Calculated mean nearest-neighbour distance, formation energy and minimum direct gap of crystals of space group Imm2

The table below lists the mean nearest-neighbour distance, formation energy and minimum direct gap of 12 crystals of space group Imm2. All values were calculated with PBE+D3(BJ) using VASP.

| crystal | mean nearest-neighbour distance (Å) | formation energy (eV/atom) | minimum direct gap (eV) |
|---|---|---|---|
| W2TeS3 | 2.46 | −0.6979 | 0.769 |
| GeSb2O5 | 1.93 | −0.9741 | 0.988 |
| WMo3Se8 | 2.53 | −0.6481 | 1.153 |
| WMo3S8 | 2.40 | −0.9935 | 1.497 |
| MoSeS | 2.44 | −0.8436 | 1.313 |
| Ga4PN3 | 1.97 | −0.0592 | 0.302 |
| InB7N8 | 1.50 | −0.4961 | 0.279 |
| B4AsN3 | 1.53 | −0.2264 | 0.455 |
| SiSb2O5 | 1.86 | −1.3688 | 1.170 |
| AlB3As4 | 2.01 | 0.5591 | 0.714 |
| WSeS | 2.45 | −0.7507 | 1.375 |
| Sb2CO5 | 1.73 | −1.2032 | 1.256 |

Crystals with a larger minimum direct gap tend to have a lower formation energy. AlB3As4 and InB7N8 are one example that goes against this tendency. AlB3As4 has the larger minimum direct gap (0.714 eV against 0.279 eV), but its formation energy is higher: 0.5591 eV/atom against −0.4961 eV/atom. The 3 crystals that contain nitrogen have a mean minimum direct gap of 0.345 eV, while the others average 1.137 eV. The minimum direct gap of WMo3S8, 1.497 eV, is the largest in the table, while that of InB7N8, 0.279 eV, is the smallest.